# Mean nearest-neighbour distance, band gap, net spin moment per atom and formation energy in crystals that contain oxygen

The table below lists the mean nearest-neighbour distance, band gap, net spin moment per atom and formation energy of 8 crystals that contain oxygen, all calculated with HSE06 in the unnamed code.

```
crystal             mean nearest-neighbour distance (Å)  band gap (eV)  net moment per atom (μB)  formation energy (eV/atom)
Mn3CuO4 (Fmmm)                                    1.934            0.0                       1.2                       -1.32
MoO2 (fluorite)                                   2.120            2.5                       0.7                       -1.85
CaCo2O6 (P-31m)                                   1.872            0.0                       0.4                       -1.09
Ba2AlRuO6 (Fm-3m)                                 2.129            1.9                       0.3                       -2.33
BaCaAlRuO6 (F-43m)                                2.085            1.8                       0.3                       -2.33
NiAuO2 (R-3m)                                     1.991            0.0                       0.3                       -0.68
InMoO4 (Cmmm)                                     1.967            2.0                       0.2                       -1.76
CrWSbO (P4/nmm)                                   2.362            0.0                       0.0                       -0.67
```

On the whole, the band gap and the formation energy move in opposite directions: where the band gap is larger, the formation energy is usually lower. One exception is InMoO4. Its band gap of 2.0 eV is larger than the 1.8 eV of BaCaAlRuO6, but its formation energy, at -1.76 eV/atom, is higher than that of BaCaAlRuO6, at -2.33 eV/atom.